Lattice parameter a, band gap and density of crystals of space group R3 that contain oxygen from calculation

We calculate the lattice parameter a, band gap and density of 16 crystals of space group R3 that contain oxygen with optB88-vdW, using SIESTA 5.4.2, and collect the results in the table below. The column with the mean atomic mass follows from the formula and does not depend on the calculations.

```
crystal     mean atomic mass (u)  a (Å)  band gap (eV)  density (g/cm³)
BaSrLaRuO6                  56.1   6.11          0.257              6.0
La3ScO6                     55.8   6.05          3.958              5.8
La2ScInO6                   53.4   5.87          4.018              6.3
LaScIn2O6                   51.0   5.68          2.360              6.1
ScIn3O6                     48.5   5.55          1.851              6.2
Li2NbBiO6                   41.2   5.43          1.061              5.6
ScGaIn2O6                   44.0   5.41          2.134              6.0
Sc2TiGeO6                   30.6   5.35          1.989              4.2
Sc3GaO6                     30.1   5.29          4.220              4.4
Ti2AgSbO6                   42.1   5.24          2.191              5.3
Li2TaNbO6                   38.4   5.19          3.377              5.9
V2AgSbO6                    42.8   5.17          0.000              5.5
Zn2SiSnO6                   37.4   5.15          1.713              6.0
BaScAlB2O7                  28.6   5.15          4.431              2.9
TiZn2GeO6                   34.7   5.13          2.522              5.6
Li2TaVO6                    34.2   5.09          2.399              5.6
```

You can see a tendency for the mean atomic mass to be higher where the lattice parameter a is larger. The tendency breaks for Sc2TiGeO6 and V2AgSbO6. With 5.35 Å against 5.17 Å, the lattice parameter a of Sc2TiGeO6 is larger, yet its mean atomic mass (30.6 u) is lower than that of V2AgSbO6 (42.8 u). Sc3GaO6 and Zn2SiSnO6 also break the trend: Sc3GaO6 has the larger lattice parameter a (5.29 Å against 5.15 Å), yet its mean atomic mass is lower (30.1 u against 37.4 u).

Whether all of these crystals can be made is a question these calculations do not answer. Some exist only on paper.